## Crystals that contain sodium and their calculated band gaps

We consider 11 crystals that contain sodium. Their band gaps were calculated at the PBEsol+D3(BJ) level with GPAW and are listed in the table. Prior to these calculations, the structures were relaxed with PBE. The column for the mean atomic mass is derived from the formula rather than from the calculations.

```
crystal,band gap (eV),mean atomic mass (u)
NaHO (Cmcm),2.77,13.3
Na2AlGaSi4O12 (C2),4.55,22.4
Na4TeO5 (P-1),1.91,30.0
Na4BrCl3 (I4/mmm),4.52,34.8
Na4SnS4 (P-42_1c),1.97,37.7
NaSb (NiAs type),0.00,72.4
NaSb (P2_1/c),0.34,72.4
Na4Au2SbAs (Amm2),0.30,85.3
Na4Hg2SbAs (Amm2),0.00,86.2
NaHg (Cmcm),0.00,111.8
CsNaAu2 (P4/mmm),0.00,137.5
```

The 3 crystals that contain oxygen have a mean band gap of 3.08 eV, the others one of 0.89 eV. As a rule, though not without exceptions, the crystals with the higher mean atomic masses show the smaller band gaps. Compared with NaSb (NiAs type), Na4Au2SbAs has a higher mean atomic mass (85.3 u versus 72.4 u) but a band gap that is larger (0.30 eV versus 0.00 eV), contrary to the general tendency.